**Data for crystals of two elements: effective electron mass, volume per atom and minimum direct gap**

For 11 crystals of two elements, the effective electron mass, volume per atom and minimum direct gap were calculated with r2SCAN+D3(BJ), using GPAW. The values are given in the table below.

```
crystal     structure  electron mass (mₑ)  volume per atom (Å³)  minimum direct gap (eV)
BaF2         fluorite               0.502                 19.68                     7.49
Li2Se    antifluorite               0.369                 17.53                     4.17
Ge3N4          P6_3/m               0.257                 12.33                     2.70
SnO2           P6_3mc               0.276                 12.79                     2.43
PtO2        CdI2 type               0.887                 11.46                     2.32
SnS2        CdI2 type               0.432                 22.95                     2.25
HgO            P3_221               2.001                 16.11                     1.61
MoSe2        P6_3/mmc               0.583                 20.40                     1.49
Cs2S           rutile               0.440                 53.83                     1.47
Se5S               P1               0.258                 26.31                     1.43
GeAs             C2/m               0.119                 23.44                     0.64
```

As a rule, the crystals with the larger volume per atom are those with the smaller minimum direct gap. This does not hold for BaF2 and PtO2. The volume per atom of BaF2 is larger (19.68 Å³ against 11.46 Å³), but its minimum direct gap is larger (7.49 eV against 2.32 eV).